Computed effective hole mass, band gap and effective electron mass for crystals of three elements

We calculated the effective hole mass, band gap and effective electron mass of 11 crystals of three elements with PBE+D3(BJ), running the calculations in Quantum ESPRESSO. The table gathers the results. One column needs no calculation at all: the mean atomic mass comes straight from the formula.

| crystal | structure | hole mass (mₑ) | band gap (eV) | mean atomic mass (u) | electron mass (mₑ) |
|---|---|---|---|---|---|
| Li2TeO3 | C2/c | 2.4 | 3.24 | 31.58 | 1.61 |
| AgSO3 | P2_1/m | 2.3 | 1.37 | 37.59 | 0.90 |
| AlB2N3 | P6_3/mmc | 2.2 | 2.39 | 15.10 | 0.73 |
| Si3CO8 | Cmmm | 1.4 | 2.07 | 18.69 | 0.54 |
| Bi2I3Br3 | Cm | 0.9 | 2.30 | 129.80 | 0.45 |
| PbBi6S10 | R-3m | 0.4 | 0.56 | 104.80 | 0.23 |
| ZnPbTe2 | P6_3mc | 0.3 | 0.37 | 131.94 | 0.27 |
| Bi4Te3S3 | Cm | 0.3 | 0.49 | 131.49 | 0.29 |
| In4SeS3 | P3m1 | 0.2 | 0.65 | 79.30 | 0.12 |
| In3Se2S | Cm | 0.2 | 0.45 | 89.08 | 0.09 |
| B6PN5 | P-6m2 | 0.1 | 0.50 | 13.82 | 0.11 |

In this table, band gap and effective hole mass tend to move in the same direction, with a larger band gap in most cases pairing with a larger effective hole mass. B6PN5 and ZnPbTe2 run against this tendency. B6PN5 has the larger band gap of the two (0.50 eV and 0.37 eV), while its effective hole mass is smaller (0.1 mₑ and 0.3 mₑ). A mean band gap of 2.23 eV for the 3 crystals that contain oxygen stands against 0.96 eV for all the others.